The work function, density of states near the Fermi level, mean nearest-neighbour distance and band gap of films with (11-20) faces that contain boron

I ran PBE calculations in GPAW 26.7.0 for 11 films with (11-20) faces that contain boron, and the table gives the work function, density of states near the Fermi level, mean nearest-neighbour distance and band gap that came out of them.

```
crystal,crystal structure,film,work function (eV),DOS within 0.2 eV of the Fermi level (states/eV per atom),mean nearest-neighbour distance (Å),band gap (eV)
MnB2(11-20),P6/mmm,7.5 Å,5.5,0.29,1.88,0.00
V3Mo2B10(11-20),–,"8 Å, Mo at the surface",5.1,0.43,1.90,0.00
V3Cr2B10(11-20),–,"8 Å, Cr at the surface",5.6,0.50,1.90,0.00
Ta2V3B10(11-20),–,"8 Å, Ta at the surface",4.6,0.26,1.90,0.00
VB2(11-20),–,"8 Å, V at the surface",5.2,0.36,1.90,0.00
MoB2(11-20),R-3m,7.5 Å,4.8,0.46,1.90,0.00
MgB2(11-20),P6/mmm,4.6 Å,4.3,0.48,1.91,0.00
InBP2(11-20),P3m1,5.5 Å,4.9,0.32,2.10,0.00
GaBAs2(11-20),P3m1,5.6 Å,4.8,0.19,2.18,0.00
Nb2BP(11-20),P6_3/mmc,6.7 Å,4.2,0.60,2.28,0.00
ZrNbSiB(11-20),R3m,5.1 Å,3.9,0.69,2.36,0.00
```

Of all the crystals here, ZrNbSiB(11-20) has the largest mean nearest-neighbour distance (2.36 Å), while MnB2(11-20) has the smallest (1.88 Å). On the whole, the work function is smaller where the mean nearest-neighbour distance is larger, though not in every case. The tendency does not hold for InBP2(11-20) and Ta2V3B10(11-20). The mean nearest-neighbour distance of InBP2(11-20) is 2.10 Å and that of Ta2V3B10(11-20) is 1.90 Å, but the work function of InBP2(11-20), 4.9 eV, is larger than the 4.6 eV of Ta2V3B10(11-20). The same kind of exception occurs with GaBAs2(11-20) and MgB2(11-20). Although GaBAs2(11-20) has a larger mean nearest-neighbour distance (2.18 Å, versus 1.91 Å for MgB2(11-20)), its work function is larger, namely 4.8 eV versus 4.3 eV. V3Cr2B10(11-20) and MgB2(11-20) have nearly the same mean nearest-neighbour distance, 1.90 Å and 1.91 Å, but clearly different work functions: 5.6 eV and 4.3 eV.